## Crystals of space group P6/mmm: calculated elastic constant C33, elastic constant C12 and density

Calculations with r2SCAN in GPAW 26.7.0 provide the elastic constant C33, elastic constant C12 and density of the 10 crystals of space group P6/mmm compiled below.

\begin{tabular}{lrrr}
\hline
crystal & C33 (GPa) & C12 (GPa) & density (g/cm³) \\
\hline
WB2 & 383.7 & 143.5 & 13.0 \\
HfB2 & 464.8 & 66.9 & 11.2 \\
Li2Pt & 246.1 & 35.7 & 8.5 \\
NbB2 & 453.2 & 127.2 & 6.9 \\
Zr & 209.7 & 71.2 & 6.6 \\
LaAl3Ag2 & 179.1 & 54.2 & 6.1 \\
SrSn2 & 44.8 & 65.6 & 5.4 \\
SrGa2 & 75.0 & 28.2 & 4.9 \\
ScB2 & 390.8 & 45.4 & 3.7 \\
Li2Zn & 97.1 & 15.6 & 2.9 \\
\hline
\end{tabular}

In most cases, the elastic constant C12 is higher where the density is higher. Li2Pt and SrSn2 run counter to this trend. The density is 8.5 g/cm³ for Li2Pt and 5.4 g/cm³ for SrSn2, whereas the elastic constant C12 is 35.7 GPa and 65.6 GPa, so that the elastic constant C12 of Li2Pt is lower despite its higher density. The 4 crystals that contain boron have a mean density of 8.7 g/cm³, the others one of 5.7 g/cm³. The density of WB2, 13.0 g/cm³, is the highest density in the set. At the other end lies Li2Zn, with 2.9 g/cm³.